**Grüneisen parameter, Young's modulus and Drude plasma energy of crystals that contain aluminium**

The table lists the Grüneisen parameter, Young's modulus and Drude plasma energy of 6 crystals that contain aluminium. All values were calculated with PBEsol in VASP 6.6.1.

| crystal | structure | Grüneisen parameter at 300 K | Young's modulus (GPa) | Drude plasma energy (eV) |
|---|---|---|---|---|
| TiAl2 | Cmcm | 1.484 | 163.12 | 3.6 |
| CaAl2 | cubic Laves | 1.524 | 107.76 | 5.9 |
| TaAl3 | I4/mmm | 1.560 | 260.40 | 2.0 |
| AlCu | Pmmn | 2.010 | 132.99 | 6.7 |
| Al3Cu | I4/mmm | 2.365 | 96.83 | 10.5 |
| AlAg | I4_1/amd | 2.579 | 39.61 | 8.0 |

- Where the Young's modulus was higher, the Drude plasma energy was mostly lower.
- AlCu and CaAl2 did not fit this. The Young's modulus of AlCu was higher (132.99 GPa against 107.76 GPa), but its Drude plasma energy, 6.7 eV, was higher than the 5.9 eV of CaAl2.
- The Young's modulus was highest for TaAl3 and lowest for AlAg, with values of 260.40 GPa and 39.61 GPa.